Crystals that contain indium: bulk modulus, Young's modulus and mean nearest-neighbour distance

I calculated the bulk modulus, Young's modulus and mean nearest-neighbour distance of 8 crystals that contain indium with PET-OMat-S, using UPET 0.3.1, and the table lists the results. The mean atomic mass in the table is not a result of the calculations. It follows directly from the formula.

| crystal | structure | bulk modulus (GPa) | Young's modulus (GPa) | mean nearest-neighbour distance (Å) | mean atomic mass (u) |
|---|---|---|---|---|---|
| Al6In | C2/m | 57.30 | 39.7 | 2.85 | 39.5 |
| In2AuSb2 | C2/c | 58.10 | 47.9 | 2.90 | 134.0 |
| GaIn3Sb3As | Cm | 41.18 | 55.6 | 2.70 | 106.8 |
| NbV2In | Ama2 | 139.01 | 84.4 | 2.63 | 77.4 |
| ScGa2InN4 | Pm | 141.22 | 177.2 | 2.01 | 44.4 |
| AlInB10As12 | Cm | 104.70 | 181.4 | 2.12 | 47.9 |
| Y2Sc2InN5 | C2/m | 165.25 | 262.0 | 2.31 | 45.3 |
| Sc3In2N5 | Immm | 178.59 | 282.9 | 2.27 | 43.5 |

I find the highest Young's modulus for Sc3In2N5 and the lowest for Al6In, at 282.9 GPa and 39.7 GPa respectively. A higher Young's modulus mostly goes with a higher bulk modulus in this table. The tendency does not hold for GaIn3Sb3As and Al6In: with 55.6 GPa the Young's modulus of GaIn3Sb3As is higher than the 39.7 GPa of Al6In, while the bulk modulus of GaIn3Sb3As, 41.18 GPa, is lower than that of Al6In, 57.30 GPa. A mean Young's modulus of 240.7 GPa for the 3 crystals that contain scandium stands against a mean of 81.8 GPa for all others.